## Results for crystals that contain germanium: elastic constant C44, formation energy and elastic constant C12

Using UPET with PET-MAD-S 1.6, we calculated the elastic constant C44, formation energy and elastic constant C12 of 11 crystals that contain germanium. The table summarizes the values.

| crystal | C44 (GPa) | formation energy (eV/atom) | C12 (GPa) |
|---|---|---|---|
| Cs2GeSnI6 (P4/mmm) | 6.47 | −1.132 | 5.75 |
| Si9Ge5 (R3m) | 44.86 | 0.005 | 48.47 |
| Ge2Sn2Se3S (R-3m) | 46.53 | −0.261 | 28.88 |
| ThGeSe (I4/mmm) | 61.11 | −1.502 | 59.88 |
| Ti4ZnGeC2 (P-6m2) | 79.24 | −0.807 | 79.55 |
| W2Ge3C5 (I-4m2) | 39.88 | 0.516 | 77.13 |
| ZrSi4GeN8 (R3m) | 172.49 | −0.855 | 141.25 |
| Si12Ge3Sn (R3m) | 43.29 | 0.046 | 47.83 |
| Ge5SnN8 (I-4) | 137.64 | −0.044 | 152.70 |
| CuGeAsSe (R3m) | 29.03 | −0.192 | 48.36 |
| LuCdGe (P6_3mc) | 51.39 | −0.385 | 79.93 |

Of the crystals in the table, ZrSi4GeN8 has the highest elastic constant C44, at 172.49 GPa, and Cs2GeSnI6 has the lowest, at 6.47 GPa. In most cases, a higher elastic constant C12 goes together with a higher elastic constant C44. One exception: W2Ge3C5 has a higher elastic constant C12 than Ge2Sn2Se3S (77.13 GPa against 28.88 GPa), while the elastic constant C44 of W2Ge3C5 is lower (39.88 GPa against 46.53 GPa).